Table of formation energy, volume per atom and net spin moment per atom for crystals of space group Im-3

The 10 crystals of space group Im-3 below are listed with their formation energy, volume per atom and net spin moment per atom, computed by PBE+U in VASP. The mean atomic mass is not a calculated result. It follows from the chemical formula.

```
crystal      formation energy (eV/atom)  mean atomic mass (u)  volume per atom (Å³)  net moment per atom (μB)
CdNi3Sn4O12                       -1.66                 47.77                 11.80                      0.30
CaCr3Co4O12                       -1.72                 31.19                  9.88                      0.80
MnNi7O12                          -0.94                 32.89                  9.57                      0.55
CaNi3Pt4O12                       -1.21                 59.42                 11.02                      0.30
Gd12Co6Sn                         -0.22                124.17                 25.01                      4.47
Cr7AgO12                          -1.94                 33.19                 10.40                      0.95
NaCr4Co3O12                       -1.81                 29.99                  9.99                      0.20
LiCr4Co3O12                       -1.81                 29.19                  9.90                      0.20
LuMn3Cr4O12                       -2.42                 36.99                 10.38                      1.20
Mn4Fe3AgO12                       -1.57                 34.36                 10.36                      0.05
```

The table shows a broad positive relation between volume per atom and mean atomic mass: a larger volume per atom usually accompanies a higher mean atomic mass. A deviation: NaCr4Co3O12 has volume per atom 9.99 Å³ and mean atomic mass 29.99 u, while MnNi7O12 has volume per atom 9.57 Å³ and mean atomic mass 32.89 u. Although the volume per atom of NaCr4Co3O12 is larger, its mean atomic mass is lower. No crystal in the table exceeds Gd12Co6Sn in volume per atom (25.01 Å³), and none falls below MnNi7O12 (9.57 Å³).